Calculations with PBE+D3(BJ) in CP2K 2026.2 gave the density, lattice parameter a and band gap of the 6 crystals of space group P2/m that contain oxygen in this table. The mean atomic mass needs no calculation of the crystal. The formula gives it.

| crystal | density (g/cm³) | mean atomic mass (u) | a (Å) | band gap (eV) |
|---|---|---|---|---|
| InAg7O4 | 7.074 | 77.83 | 4.811 | 0.22 |
| LiBiH4O4 | 4.699 | 28.39 | 4.669 | 1.55 |
| AgBiH4O4 | 5.602 | 38.49 | 4.573 | 0.85 |
| CuBiH4O4 | 5.511 | 34.06 | 4.379 | 0.00 |
| InCu7O4 | 6.087 | 51.97 | 4.316 | 0.00 |
| AuBiH4O4 | 6.715 | 47.40 | 4.102 | 2.12 |

The largest lattice parameter a belongs to InAg7O4, at 4.811 Å, and the smallest lattice parameter a to AuBiH4O4, at 4.102 Å. No clear link between lattice parameter a and density appears in these data. Across CuBiH4O4 4.379 Å, AgBiH4O4 4.573 Å, AuBiH4O4 4.102 Å, where one element moves down its group, the lattice parameter a shows no steady trend. Band gaps calculated with PBE+D3(BJ) are usually smaller than measured ones.